**Crystals of space group C2: densities of states near the Fermi level**

I calculated the densities of states near the Fermi level of 9 crystals of space group C2 with AM05 in VASP, and the table below lists the results. I used structures relaxed beforehand with r2SCAN. Unlike the other columns, the mean atomic mass is not computed but read off the formula.

<table>
<tr><th>crystal</th><th>mean atomic mass (u)</th><th>DOS within 0.2 eV of the Fermi level (states/eV per atom)</th></tr>
<tr><td>Zn2Pb2As3P</td><td>100.11</td><td>0.050</td></tr>
<tr><td>Ta2SiGe3</td><td>101.31</td><td>0.303</td></tr>
<tr><td>TaAl2W3Mo2</td><td>122.29</td><td>0.310</td></tr>
<tr><td>Hf2SiGe3</td><td>100.49</td><td>0.322</td></tr>
<tr><td>Zr2SiGe3</td><td>71.40</td><td>0.337</td></tr>
<tr><td>ZrTiSi3Ge</td><td>49.33</td><td>0.364</td></tr>
<tr><td>Ti2SiGe3</td><td>56.95</td><td>0.368</td></tr>
<tr><td>TaNb2Al2W3</td><td>121.53</td><td>0.989</td></tr>
<tr><td>Ti2TaAl2W3</td><td>110.27</td><td>1.114</td></tr>
</table>

The density of states near the Fermi level of Ti2TaAl2W3, 1.114 states/eV per atom, is the highest density of states near the Fermi level here, while that of Zn2Pb2As3P, 0.050 states/eV per atom, is the lowest density of states near the Fermi level. Sorting by the mean atomic mass does not bring the density of states near the Fermi level into any recognisable order.

Some of these crystals exist only on paper, and nothing in these calculations tells me whether they can be made.